Transverse speed of sound, bulk modulus and effective electron mass, crystals that contain antimony

Transverse speed of sound, bulk modulus and effective electron mass were calculated for 10 crystals that contain antimony with PBEsol in the unnamed plane-wave code and are collected below.

```
crystal         structure  transverse speed of sound (km/s)  bulk modulus (GPa)  electron mass (mₑ)
Li2NbSbO6             R-3                               4.4              148.09               0.726
B6Sb5P               P31m                               4.1              114.84               0.297
Ga4SbAsP2             I-4                               3.0               70.85               0.064
Al4SbAs2P             R3m                               3.2               68.90               0.326
Zn3Ga3SbAs2S3          Cm                               2.7               67.08               0.097
Al6Sb3AsP2           Pmm2                               3.1               65.67               0.260
ZnSiSbAs       I2_12_12_1                               2.7               64.31               0.047
KNaSb2O6               R3                               2.6               55.55               0.413
SrCaMg4Sb4           P2/m                               2.6               41.58               0.286
Na2Mg2SbP              Cm                               2.4               22.50               0.103
```

Range of bulk modulus: from 22.50 GPa for Na2Mg2SbP to 148.09 GPa for Li2NbSbO6. Where the transverse speed of sound is higher, the bulk modulus is mostly higher too. Al4SbAs2P and Ga4SbAsP2 go against the trend. Transverse speed of sound: 3.2 km/s and 3.0 km/s. Bulk modulus: 68.90 GPa and 70.85 GPa, so the bulk modulus of Al4SbAs2P is lower.